The band gaps of crystals of space group Cm

Using HSEsol as implemented in VASP, the band gaps were computed for 9 crystals of space group Cm. The table summarizes these values. Structural relaxation was done separately, with PBEsol, before the properties were calculated. The mean atomic mass is not a result of the calculations. It follows directly from the chemical formula.

| crystal | mean atomic mass (u) | band gap (eV) |
|---|---|---|
| Hg5Te4Se | 159 | 0.00 |
| AlIn5As6 | 88 | 0.71 |
| Mg2ZnHgTe2S2 | 79 | 0.99 |
| SiGe3 | 61 | 1.02 |
| MgZn3Te4 | 91 | 2.15 |
| MgZn3Se4 | 67 | 2.55 |
| MgZn3O4 | 36 | 2.94 |
| NbVO5 | 32 | 3.03 |
| MgZn3S4 | 44 | 3.51 |

- In this set, MgZn3S4 stands at the top in band gap, with 3.51 eV, and Hg5Te4Se at the bottom, with 0.00 eV.
- Crystals with a higher mean atomic mass tend to have a smaller band gap, although the relation is not strict.
- Not every pair follows this rule. With 91 u against 79 u, MgZn3Te4 has a higher mean atomic mass than Mg2ZnHgTe2S2, but its band gap is larger: 2.15 eV compared with 0.99 eV.